## Results for crystals of space group Cm, maximum zone-centre phonon frequency without LO shift and volume per atom

For 10 crystals of space group Cm, I calculated maximum zone-centre phonon frequency without LO shift and volume per atom with PET-OMat-S in UPET 0.3.1, and the table collects them.

```
crystal	max. phonon at Γ, no LO shift (cm⁻¹)	volume per atom (Å³)
Al4GaBN6	899	10.023
HfVSi8C10	837	11.124
HfTiV2O8	798	12.332
Al6SbN5	723	13.016
Si9Ge	499	20.698
Ni5Pd3Si8	411	13.251
Nb3Co6PtW3	354	13.744
CrNi10W	286	11.240
KBaAl2Au2	250	26.861
ZnCd2HgSe4	195	28.440
```

For ZnCd2HgSe4 the maximum zone-centre phonon frequency without LO shift is 195 cm⁻¹, the lowest in the set, whereas Al4GaBN6 reaches 899 cm⁻¹, the highest. Mostly, the crystals with a higher maximum zone-centre phonon frequency without LO shift show a smaller volume per atom. Compare Si9Ge with CrNi10W: Si9Ge has the higher maximum zone-centre phonon frequency without LO shift, 499 cm⁻¹ against 286 cm⁻¹, while its volume per atom of 20.698 Å³ is larger than the 11.240 Å³ of CrNi10W.